The table below gives the maximum zone-centre phonon frequency without LO shift, density and minimum optical phonon frequency for 11 crystals of space group I4/mmm. All numbers come from PBEsol calculations run in GPAW 26.7.0.

```
crystal,"max. phonon at Γ, no LO shift (cm⁻¹)",density (g/cm³),min. optical phonon at Γ (cm⁻¹)
V2Al,354,5.13,274
TiAl3,350,3.43,203
Re2Si,344,16.51,165
TaAl3,360,6.95,162
CsN2,1931,3.61,155
CsO2,1194,4.10,130
KCu2Se2,201,5.21,87
InAu2,150,14.95,85
Ag5Au4,158,14.49,76
Pb3SeS2,184,7.98,28
Zr4As4C,370,4.86,-58
```

- Crystals with a higher maximum zone-centre phonon frequency without LO shift tend to have a lower density. This is a general trend and not a strict rule.
- Comparing Zr4As4C and TiAl3 shows an exception. The maximum zone-centre phonon frequency without LO shift is higher for Zr4As4C (370 cm⁻¹) than for TiAl3 (350 cm⁻¹). The density, however, is higher for Zr4As4C (4.86 g/cm³) than for TiAl3 (3.43 g/cm³).
- Of all crystals in the table, Re2Si has the highest density, at 16.51 g/cm³. TiAl3 has the lowest density, at 3.43 g/cm³.

In the table, a negative frequency stands for an imaginary frequency. An imaginary frequency means that the structure is not stable in this form.